Maximum atomic spin moment, change in volume per atom and maximum gap near the Fermi level of point defects in crystals that contain oxygen: calculated values

The table lists the maximum atomic spin moment, change in volume per atom and maximum gap near the Fermi level of 14 point defects in crystals that contain oxygen, as calculated with PBE+D3(BJ) in VASP 6.6.1.

```
crystal  crystal structure                                                                defect  max. spin moment of an atom (μB)  change in volume (%)  max. gap near the Fermi level (eV)
ZrO2             CdI2 type                                                               5.56% N                             0.486                  -0.1                               2.486
CrO3                  Ama2                                            Cl-doped, cell of 32 atoms                             0.887                   3.4                               0.991
AlClO                 Pmmn                                             N-doped, cell of 24 atoms                             0.460                   0.8                               4.673
SbOF                  Pnma                                             S-doped, cell of 24 atoms                             0.350                   3.6                               2.610
ZrSnO4               P-3m1                                             P-doped, cell of 24 atoms                             0.279                   7.1                               1.478
MgZnO2                Pmma                                            Mn-doped, cell of 32 atoms                             4.328                   0.6                               0.758
V2O5                  Pmmn                                                                  5% N                             0.470                  -1.0                               0.552
NiO2                 P-3m1  Co-doped, −0.5% biaxial strain in the (0001) plane, cell of 27 atoms                             0.681                  -0.5                               0.383
SiO2                I4/mcm                                            Sb-doped, cell of 24 atoms                             0.254                   3.4                               2.821
CdH2O2               P-3m1                                                                25% Ag                             0.445                  -0.8                               0.699
AlInO3                 R3m                                                               8.33% N                             0.385                   0.8                               1.647
WMoO4                P-6m2                       6.25% F, −1% biaxial strain in the (0001) plane                             0.266                   0.5                               0.691
HgO                   Pnma                                             N-doped, cell of 32 atoms                             0.516                   0.1                               0.618
CaH2O2               P-3m1                                             P-doped, cell of 30 atoms                             0.357                  11.5                               2.618
```

Where the change in volume per atom is larger, the maximum gap near the Fermi level is mostly larger too. One exception is given by P-doped ZrSnO4, whose change in volume per atom (7.1 %) is larger than that of N-doped AlClO (0.8 %) while its maximum gap near the Fermi level (1.478 eV) is smaller than that of N-doped AlClO (4.673 eV). Of all entries, P-doped CaH2O2 has the largest change in volume per atom, at 11.5 %, while V2O5 with 5% N has the smallest, at -1.0 %.